This table gives calculated values, not measured ones: the density, volume per atom and formation energy of 11 crystals of two elements, obtained with PBE in SIESTA. The mean atomic mass column derives from the formula of each crystal, not from the calculations.

```
crystal,structure,density (g/cm³),volume per atom (Å³),mean atomic mass (u),formation energy (eV/atom)
SiPb3,P6_3mc,7.15,37.74,162.4,0.4037
CuBi,NiAs type,10.11,22.38,136.3,0.1821
InTe,rock salt,6.37,31.59,121.2,-0.3256
Au2O3,Fdd2,10.59,13.86,88.4,0.0108
MoGe2,Pnma,8.21,16.26,80.4,-0.1090
SiSn,zinc blende,4.30,28.32,73.4,0.1481
SiSn,I2_12_12_1,4.34,28.06,73.4,0.1279
LaSi2,I4_1/amd,4.92,21.93,65.0,-0.6584
VO2,I4/m,3.80,12.08,27.6,-2.4719
Sc2O3,P-3m1,4.07,11.26,27.6,-3.5332
Li3Si,Cu3Au type,1.29,15.70,12.2,-0.0928
```

The density ranges from 1.29 g/cm³ for Li3Si to 10.59 g/cm³ for Au2O3. In general, the density rises with the mean atomic mass, although not in every case. Counter to this tendency, the density of SiPb3 (7.15 g/cm³) is lower than that of Au2O3 (10.59 g/cm³), even though the mean atomic mass of SiPb3 is higher (162.4 u vs 88.4 u). SiPb3 is less dense than Au2O3 even though its atoms are heavier on average. They occupy more space (37.74 Å³ per atom against 13.86 Å³), and that explains the result. Likewise, InTe reaches a higher mean atomic mass than MoGe2, 121.2 u compared with 80.4 u, while its density is lower, with 6.37 g/cm³ for InTe and 8.21 g/cm³ for MoGe2. The lower density of InTe comes from the space its atoms occupy. Each takes 31.59 Å³, compared with 16.26 Å³ in MoGe2, which outweighs the higher mean atomic mass of InTe. The 5 crystals that contain silicon have a mean density of 4.40 g/cm³, the others a mean of 7.19 g/cm³.